### Calculated mean nearest-neighbour distance and maximum zone-centre phonon frequency without LO shift for crystals of two elements

None of the values in this table are measured. The mean nearest-neighbour distance and maximum zone-centre phonon frequency without LO shift of these 16 crystals of two elements come from LDA calculations carried out in SIESTA.

<table>
<tr><th>crystal</th><th>mean nearest-neighbour distance (Å)</th><th>max. phonon at Γ, no LO shift (cm⁻¹)</th></tr>
<tr><td>WO2 (P4_2/mnm)</td><td>1.96</td><td>773.0</td></tr>
<tr><td>GaN (wurtzite)</td><td>1.94</td><td>697.0</td></tr>
<tr><td>NbN (NiAs type)</td><td>2.19</td><td>677.8</td></tr>
<tr><td>Ge4C (Imma)</td><td>2.26</td><td>666.5</td></tr>
<tr><td>HfC (zinc blende)</td><td>2.15</td><td>585.4</td></tr>
<tr><td>Na2O (rutile)</td><td>2.24</td><td>371.6</td></tr>
<tr><td>TiV2 (cubic Laves)</td><td>2.60</td><td>346.0</td></tr>
<tr><td>TiAl2 (fluorite)</td><td>2.65</td><td>326.5</td></tr>
<tr><td>CdO (rock salt)</td><td>2.33</td><td>288.7</td></tr>
<tr><td>CdS (zinc blende)</td><td>2.50</td><td>255.8</td></tr>
<tr><td>HfSe2 (P6_3/mmc)</td><td>2.66</td><td>230.5</td></tr>
<tr><td>GaRu (CsCl type)</td><td>2.58</td><td>227.3</td></tr>
<tr><td>BaGe2 (CdI2 type)</td><td>2.82</td><td>216.0</td></tr>
<tr><td>HgS (zinc blende)</td><td>2.53</td><td>205.3</td></tr>
<tr><td>In3Cu2 (P-3m1)</td><td>2.68</td><td>190.6</td></tr>
<tr><td>PbSe (Cmcm)</td><td>2.84</td><td>143.9</td></tr>
</table>

As a rule, the crystals with a larger mean nearest-neighbour distance have a lower maximum zone-centre phonon frequency without LO shift, though the rule is not strict. TiV2 and CdS run against this: TiV2 has the larger mean nearest-neighbour distance (2.60 Å against 2.50 Å), yet its maximum zone-centre phonon frequency without LO shift is higher (346.0 cm⁻¹ against 255.8 cm⁻¹). A similar mean nearest-neighbour distance does not mean a similar maximum zone-centre phonon frequency without LO shift. For Ge4C the values are 2.26 Å and 666.5 cm⁻¹, for Na2O they are 2.24 Å and 371.6 cm⁻¹.